Below, 7 crystals of space group P-31c are compared by their net spin moment per atom and band gap. Every entry is a calculated result, obtained with PBEsol in VASP 6.6.1.

```json
[
  {"crystal": "Cr2Te3", "net moment per atom (μB)": 1.2, "band gap (eV)": 0.000},
  {"crystal": "Fe2Te3", "net moment per atom (μB)": 0.4, "band gap (eV)": 0.000},
  {"crystal": "V2Te3", "net moment per atom (μB)": 0.7, "band gap (eV)": 0.000},
  {"crystal": "LiGaNiCl6", "net moment per atom (μB)": 0.2, "band gap (eV)": 0.711},
  {"crystal": "LaCrTeO6", "net moment per atom (μB)": 0.3, "band gap (eV)": 1.028},
  {"crystal": "Li2MnF6", "net moment per atom (μB)": 0.3, "band gap (eV)": 2.313},
  {"crystal": "CaLiCrF6", "net moment per atom (μB)": 0.3, "band gap (eV)": 2.413}
]
```

The 4 crystals that contain tellurium have a mean band gap of 0.257 eV. For the others, the mean is 1.812 eV. A larger band gap usually goes together with a smaller net spin moment per atom in this table. The tendency does not hold for Li2MnF6 and LiGaNiCl6: Li2MnF6 has the larger band gap, 2.313 eV against 0.711 eV, but a larger net spin moment per atom, 0.3 μB against 0.2 μB.

PBEsol usually gives band gaps that are smaller than those measured.